### Data set of effective electron mass, band gap and effective hole mass for crystals of four elements

The effective electron mass, band gap and effective hole mass given here for 11 crystals of four elements were obtained by calculation, using r2SCAN+rVV10 as implemented in VASP 6.6.1. The mean atomic mass in the table is not a result of the calculations. It follows directly from the chemical formula.

\begin{tabular}{lrrrr}
\hline
crystal & mean atomic mass (u) & electron mass (mₑ) & band gap (eV) & hole mass (mₑ) \\
\hline
AsPTe2Se (R3m) & 88.01 & 0.105 & 0.521 & 0.24 \\
Bi4Sb2Te8S (C2/m) & 142.15 & 0.122 & 0.408 & 0.16 \\
GeAs4Te6S (P-3m1) & 97.50 & 0.185 & 0.402 & 0.23 \\
ScGe2BiTe5 (P3m1) & 115.24 & 0.266 & 0.701 & 0.21 \\
YSc4GaN6 (Cm) & 35.21 & 0.292 & 0.809 & 0.56 \\
LaYAl2O6 (P-3m1) & 37.78 & 0.408 & 4.115 & 1.76 \\
ZrSnSe3S (P3m1) & 79.82 & 0.434 & 0.862 & 1.07 \\
ScAlGaN3 (P3m1) & 30.61 & 0.500 & 1.733 & 0.70 \\
NbTl3P2Cl2 (Fmm2) & 104.86 & 0.672 & 1.094 & 0.61 \\
ScAl4GaN6 (P3m1) & 25.55 & 1.015 & 3.004 & 0.85 \\
Li2VSbO6 (R-3) & 28.26 & 1.363 & 1.999 & 1.83 \\
\hline
\end{tabular}

The largest effective hole mass in the table belongs to Li2VSbO6, at 1.83 mₑ. The smallest belongs to Bi4Sb2Te8S, at 0.16 mₑ. The band gap and the effective hole mass tend to go together in this table: a larger band gap usually comes with a larger effective hole mass. Not every pair follows the trend. ScAlGaN3, whose band gap is larger than that of ZrSnSe3S (1.733 eV versus 0.862 eV), has an effective hole mass of 0.70 mₑ, which is smaller than the 1.07 mₑ found for ZrSnSe3S. The 4 crystals that contain tellurium have a mean effective hole mass of 0.21 mₑ, and the others one of 1.05 mₑ.